We calculated change in volume per atom and substitution energy for 8 point defects in crystals that contain lanthanum with PET-OMat-S, using UPET 0.3.1. The table gives the results.

| crystal | crystal structure | defect | change in volume (%) | substitution energy (eV) |
|---|---|---|---|---|
| LaAu | Cmcm | Y-doped, cell of 24 atoms | -1.19 | -0.038 |
| La3BePS4 | P-43m | Al-doped, cell of 36 atoms | 1.43 | 0.257 |
| LaAuPb | P6_3mc | Ce-doped, cell of 24 atoms | 0.09 | 0.710 |
| LaNiBN | P4/nmm | Cu-doped, cell of 32 atoms | 0.56 | 0.720 |
| LaC2 | I4/mmm | B-doped, cell of 24 atoms | 1.03 | 0.881 |
| La5Sb3 | P6_3/mcm | Ga-doped, cell of 32 atoms | -0.27 | 1.733 |
| Ba2LaRuO6 | R-3 | Ca-doped, cell of 40 atoms | -1.61 | 1.762 |
| LaYO3 | R32 | Ba-doped, cell of 30 atoms | 3.29 | 3.996 |

Across these crystals, the change in volume per atom gives no clear indication of the substitution energy.

Defect energies are for neutral defects, with atoms exchanged with the pure elements.